This section collects the distance to the site's neighbours, change in volume per atom, maximum gap near the Fermi level and substitution energy of 7 point defects in crystals that contain hafnium. Every value was obtained from PBE+D3(BJ) calculations carried out in the unnamed plane-wave code.

| crystal | crystal structure | defect | mean distance to neighbours (Å) | change in volume (%) | max. gap near the Fermi level (eV) | substitution energy (eV) |
|---|---|---|---|---|---|---|
| HfSe2 | CdI2 type | Cl-doped, cell of 27 atoms | 2.6837 | −0.65 | 0.38 | −0.6 |
| Hf3TiSe3S5 | P3m1 | Bi-doped, cell of 48 atoms | 2.7357 | 2.47 | 0.29 | 3.4 |
| Hf2SeS3 | P3m1 | In-doped, cell of 24 atoms | 2.6209 | −0.46 | 0.45 | 4.4 |
| ZrHfSe2S2 | P3m1 | Cl-doped, cell of 24 atoms | 2.6640 | −0.26 | 0.28 | 0.0 |
| HfTiCl8 | P2 | Zr-doped, cell of 40 atoms | 2.5000 | 1.34 | 2.41 | −1.3 |
| HfSnS4 | P-3m1 | Bi-doped, cell of 24 atoms | 2.6981 | 1.83 | 0.33 | 1.3 |
| HfS2 | CdI2 type | N-doped, cell of 27 atoms | 2.0473 | −2.44 | 0.98 | 1.7 |

The two ends of the range in maximum gap near the Fermi level are marked by Zr-doped HfTiCl8, with 2.41 eV, and by Cl-doped ZrHfSe2S2, with 0.28 eV. On the whole, the distance to the site's neighbours runs against the maximum gap near the Fermi level, with crystals of larger maximum gap near the Fermi level mostly showing a smaller distance to the site's neighbours. A counterexample is provided by Bi-doped HfSnS4, whose maximum gap near the Fermi level of 0.33 eV is larger than the 0.28 eV of Cl-doped ZrHfSe2S2, while its distance to the site's neighbours of 2.6981 Å is larger than that of Cl-doped ZrHfSe2S2, which is 2.6640 Å. All defects considered here are neutral. Their energies are given for atoms exchanged with the pure elements.